**Surface energy and mean nearest-neighbour distance of films that contain osmium**

This table contains 6 films that contain osmium with their surface energy and mean nearest-neighbour distance, calculated with PBEsol in Quantum ESPRESSO.

| crystal | crystal structure | film | surface energy (J/m²) | mean nearest-neighbour distance (Å) |
|---|---|---|---|---|
| Ba2LiOsO6(110) | Fm-3m | 5.7 Å | 0.673 | 2.0287 |
| OsS2(100) | Pnnm | 18.0 Å | 2.353 | 2.2719 |
| OsSbS(001) | P2_1/c | 8.7 Å | 1.410 | 2.3666 |
| Cd3Os4Si3(100) | C2/m | 7.0 Å | 1.524 | 2.5118 |
| TiOs(110) | CsCl type | 13.0 Å | 3.205 | 2.6033 |
| ZrOs2(10-10) | P6_3/mmc | 9.0 Å | 3.029 | 2.6274 |

Crystals with a larger mean nearest-neighbour distance tend to have a higher surface energy. OsSbS(001) departs from the tendency relative to OsS2(100): mean nearest-neighbour distance 2.3666 Å against 2.2719 Å, surface energy 1.410 J/m² against 2.353 J/m². Its surface energy is thus lower although its mean nearest-neighbour distance is larger. Mean nearest-neighbour distance ranges from 2.0287 Å for Ba2LiOsO6(110) to 2.6274 Å for ZrOs2(10-10).